**Crystals that contain oxygen compared by band gap and Debye temperature**

The table below lists the band gap and Debye temperature of 9 crystals that contain oxygen, calculated with rev-vdW-DF2 in VASP. The mean atomic mass in the table is not a calculated result but follows directly from the chemical formula.

| crystal | structure | band gap (eV) | elastic Debye temperature (K) | mean atomic mass (u) |
|---|---|---|---|---|
| P2O3 | Fd-3m | 4.10 | 198.72 | 22.0 |
| CdO | wurtzite | 0.00 | 206.72 | 64.2 |
| CdFeO2 | P4/mmm | 0.00 | 371.17 | 50.1 |
| Mg2CdSnO4 | Pm | 0.56 | 375.10 | 43.0 |
| ZnO | wurtzite | 0.75 | 393.41 | 40.7 |
| ZnO | rock salt | 0.83 | 486.61 | 40.7 |
| WO3 | P6/mmm | 0.52 | 562.20 | 58.0 |
| WO3 | ReO3 type | 0.49 | 588.24 | 58.0 |
| CO | rock salt | 0.00 | 1047.20 | 14.0 |

No crystal here exceeds CO in Debye temperature, and none falls below P2O3, whose value of 198.72 K compares with 1047.20 K for CO. Across these crystals, knowing the band gap says little about the Debye temperature. Separating out the 3 crystals that contain cadmium gives a mean Debye temperature of 317.66 K for that group and 546.06 K for the remainder.